Below are the defect formation energy and maximum gap near the Fermi level of 9 hydrogen interstitials. All values were calculated with LDA using SIESTA 5.4.2.

```
crystal,crystal structure,defect,defect formation energy (eV),max. gap near the Fermi level (eV)
Si3N4,I-43d,"H interstitial, cell of 29 atoms",2.559,3.8
MgZnF4,Cmmm,"H interstitial, −2% biaxial strain in the (001) plane, cell of 25 atoms",2.511,2.6
ZnS,zinc blende,"H interstitial, cell of 33 atoms",2.340,1.8
MgZnCd4Se6,Pm,"H interstitial, cell of 25 atoms",1.784,0.9
Li3Sb,Fm-3m,"H interstitial, cell of 33 atoms",0.952,0.3
SnS2,CdI2 type,"H interstitial, cell of 28 atoms",0.303,0.4
SiSn3O8,Cmmm,"H interstitial, cell of 25 atoms",0.241,1.3
Li3N,P6/mmm,"H interstitial, +1% biaxial strain in the (0001) plane, cell of 33 atoms",0.192,0.9
MgZn2CdO4,P3m1,"H interstitial, cell of 33 atoms",-0.152,0.6
```

Of all entries, the H interstitial in Si3N4 has the highest defect formation energy, at 2.559 eV, and the H interstitial in MgZn2CdO4 the lowest, at -0.152 eV. The table shows a tendency for a higher defect formation energy to go along with a larger maximum gap near the Fermi level. One exception is the H interstitial in Li3Sb: its defect formation energy is higher than that of the H interstitial in Li3N (0.952 eV against 0.192 eV), yet its maximum gap near the Fermi level is smaller (0.3 eV against 0.9 eV). Defect energies refer to neutral defects and to atoms exchanged with the pure elements.